## Calculated densities of states near the Fermi level of crystals that contain fluorine

For 6 crystals that contain fluorine, the table gives densities of states near the Fermi level. The values come from optB88-vdW calculations that I run in VASP 6.6.1. I relaxed the crystal structures beforehand with PBEsol, a different method from the one behind these values. Unlike the other columns, the mean atomic mass follows directly from the formula.

| crystal | structure | mean atomic mass (u) | DOS within 0.2 eV of the Fermi level (states/eV per atom) |
|---|---|---|---|
| Na2F3 | R-3c | 21 | 1.84 |
| Li4CuF5 | I4/mmm | 19 | 0.07 |
| InH2F | P4/mmm | 34 | 0.07 |
| VNF | Cmmm | 28 | 0.37 |
| NbNF | Cmmm | 42 | 0.52 |
| Hg2PF | R3m | 113 | 0.22 |

Sorting by density of states near the Fermi level does not bring the mean atomic mass into any clear order in this set.